## Calculated density of states near the Fermi level, minimum optical phonon frequency and maximum zone-centre phonon frequency without LO shift for crystals that contain mercury

This memo covers 12 crystals that contain mercury. For each one the table gives density of states near the Fermi level, minimum optical phonon frequency and maximum zone-centre phonon frequency without LO shift, as calculated with PBEsol in VASP.

<table>
<tr><th>crystal</th><th>structure</th><th>DOS within 0.2 eV of the Fermi level (states/eV per atom)</th><th>min. optical phonon at Γ (cm⁻¹)</th><th>max. phonon at Γ, no LO shift (cm⁻¹)</th></tr>
<tr><td>Ba2Hg</td><td>I4/mmm</td><td>0.973</td><td>59</td><td>86</td></tr>
<tr><td>BaHg3</td><td>Cu3Au type</td><td>0.899</td><td>16</td><td>91</td></tr>
<tr><td>NaSrHg2</td><td>Heusler</td><td>0.848</td><td>45</td><td>145</td></tr>
<tr><td>MgHgSb</td><td>half-Heusler</td><td>0.619</td><td>95</td><td>142</td></tr>
<tr><td>SrCaHg2</td><td>Heusler</td><td>0.600</td><td>49</td><td>152</td></tr>
<tr><td>SrTlHg2</td><td>Heusler</td><td>0.509</td><td>60</td><td>112</td></tr>
<tr><td>ZnHgSe2</td><td>R-3m</td><td>0.422</td><td>-41</td><td>152</td></tr>
<tr><td>HgPbTe2</td><td>P4/mmm</td><td>0.378</td><td>15</td><td>103</td></tr>
<tr><td>MgHg3</td><td>Cu3Au type</td><td>0.339</td><td>40</td><td>145</td></tr>
<tr><td>NiCu2Hg</td><td>P4/mmm</td><td>0.310</td><td>106</td><td>224</td></tr>
<tr><td>BaHg2P2</td><td>P-3m1</td><td>0.068</td><td>43</td><td>225</td></tr>
<tr><td>ZnHgTeS</td><td>R3m</td><td>0.062</td><td>33</td><td>291</td></tr>
</table>

Of all the crystals listed, Ba2Hg has the highest density of states near the Fermi level (0.973 states/eV per atom) and ZnHgTeS the lowest (0.062 states/eV per atom). Sorting by maximum zone-centre phonon frequency without LO shift mostly sorts by density of states near the Fermi level in reverse: crystals with a higher maximum zone-centre phonon frequency without LO shift generally show a lower density of states near the Fermi level. NaSrHg2 and HgPbTe2 are a case where it does not hold. NaSrHg2 has 145 cm⁻¹ for maximum zone-centre phonon frequency without LO shift and HgPbTe2 has 103 cm⁻¹, yet the density of states near the Fermi level of NaSrHg2 is higher, at 0.848 states/eV per atom against 0.378 states/eV per atom. SrCaHg2 and MgHg3 do not follow the trend either. The maximum zone-centre phonon frequency without LO shift of SrCaHg2 is higher (152 cm⁻¹ versus 145 cm⁻¹), while its density of states near the Fermi level is higher (0.600 states/eV per atom versus 0.339 states/eV per atom for MgHg3).

A quick note on the table: negative frequencies stand for imaginary ones. An imaginary frequency means the structure is not stable in this form.